Ionisation energy and band gap across films with (10-10) faces

We calculated the ionisation energy and band gap for 12 films with (10-10) faces, using PBEsol in the unnamed code, and collected the results in the table that follows.

| crystal | crystal structure | film | ionisation energy (eV) | band gap (eV) |
|---|---|---|---|---|
| ScInN2(10-10) | R-3m | 3.8 Å | 4.4 | 0.439 |
| InAs(10-10) | wurtzite | 7.4 Å | 4.9 | 0.813 |
| MgCdO2(10-10) | R-3m | 3.6 Å | 5.0 | 0.522 |
| AlInCu2O4(10-10) | P-3m1 | 5.3 Å | 5.0 | 0.687 |
| MgZnSe2(10-10) | R-3m | 5.5 Å | 5.0 | 0.836 |
| Li2HCl(10-10) | R-3m | 4.8 Å | 5.6 | 3.462 |
| CdSe(10-10) | wurtzite | 7.4 Å | 5.7 | 1.321 |
| Mg3Zn2CdO6(10-10) | P31m | 14.9 Å | 5.9 | 1.573 |
| AlInO3(10-10) | P6_3/mmc | 5.6 Å | 6.1 | 1.576 |
| CrF3(10-10) | R-3c | 5.7 Å | 6.3 | 0.511 |
| Ca2PbF6(10-10) | P-3m1 | 10.3 Å | 6.7 | 4.674 |
| ThNa2F6(10-10) | P-62m | 20.7 Å | 7.9 | 6.546 |

If you run down the column, ThNa2F6(10-10) has the highest ionisation energy at 7.9 eV, and ScInN2(10-10) has the lowest at 4.4 eV. The ionisation energy and the band gap go the same way on the whole, in that the higher the one, the larger the other, as a rule rather than without fail.

The tendency does not hold for every pair. CrF3(10-10) has the higher ionisation energy (6.3 eV against 5.0 eV for MgZnSe2(10-10)), yet its band gap of 0.511 eV is smaller than that of MgZnSe2(10-10), at 0.836 eV. We see the same kind of exception again with MgCdO2(10-10) and InAs(10-10). Here MgCdO2(10-10) has the higher ionisation energy, 5.0 eV against 4.9 eV for InAs(10-10), so you might expect its band gap to follow, but the band gap of MgCdO2(10-10) is smaller, at 0.522 eV compared with 0.813 eV. If you split the table, the 3 crystals that contain fluorine come to a mean ionisation energy of 7.0 eV, and the rest to 5.3 eV.